## Crystals of space group I-42d: Poisson's ratio, elastic constant C11 and minimum optical phonon frequency

Listed here are 8 crystals of space group I-42d together with their Poisson's ratio, elastic constant C11 and minimum optical phonon frequency, each obtained from a PET-OMAD-S calculation in UPET.

```
crystal  Poisson's ratio  C11 (GPa)  min. optical phonon at Γ (cm⁻¹)
CO2                0.162        315                           344.78
NaPN2              0.236        301                           150.47
BSi2As             0.216        182                           142.90
ScInN2             0.358        171                           128.90
BSi2Sb             0.246        156                           112.58
ZnGeP2             0.255        123                            93.20
ZnGeSb2            0.285         71                            50.40
Ga2BiP             0.273         83                            46.32
```

The Poisson's ratio ranges from 0.162 for CO2 to 0.358 for ScInN2. As a rule, though with some exceptions, the crystals with the higher Poisson's ratios have the lower elastic constants C11. Not every pair follows the pattern. For ScInN2 and ZnGeP2, the Poisson's ratios are 0.358 and 0.255, so ScInN2 has the higher Poisson's ratio, yet the elastic constants C11 are 171 GPa and 123 GPa, and the elastic constant C11 of ScInN2 is the higher one.